PBE calculations in the unnamed plane-wave code give the Debye temperature and maximum zone-centre phonon frequency without LO shift shown below for 17 crystals of space group P-3m1.

```
crystal	elastic Debye temperature (K)	max. phonon at Γ, no LO shift (cm⁻¹)
GaIn2SbAs2	195.96	136
SnPb2Se3	210.46	147
Cd2PbSe2S	214.41	200
Sn3Te2S	226.00	170
ZnNiSn2	258.28	214
Mg2SnSe3	297.67	287
Ge3TeS2	342.69	234
GaInCu2O4	374.84	691
AlInCu2O4	418.48	718
BaSr2MgGe2O8	433.79	794
YIn2N3	469.12	546
LaYAl2O6	487.85	856
ZrTaN2	595.31	470
TaNbN2	608.90	530
Ta2NbC3	613.43	651
TiTaN2	664.88	521
NbMoN2	740.35	580
```

The highest maximum zone-centre phonon frequency without LO shift belongs to LaYAl2O6 (856 cm⁻¹), the lowest to GaIn2SbAs2 (136 cm⁻¹). Crystals whose Debye temperature is higher tend to have a higher maximum zone-centre phonon frequency without LO shift as well. Compared with AlInCu2O4, TiTaN2 has a higher Debye temperature (664.88 K, 418.48 K) and still a lower maximum zone-centre phonon frequency without LO shift (521 cm⁻¹, 718 cm⁻¹).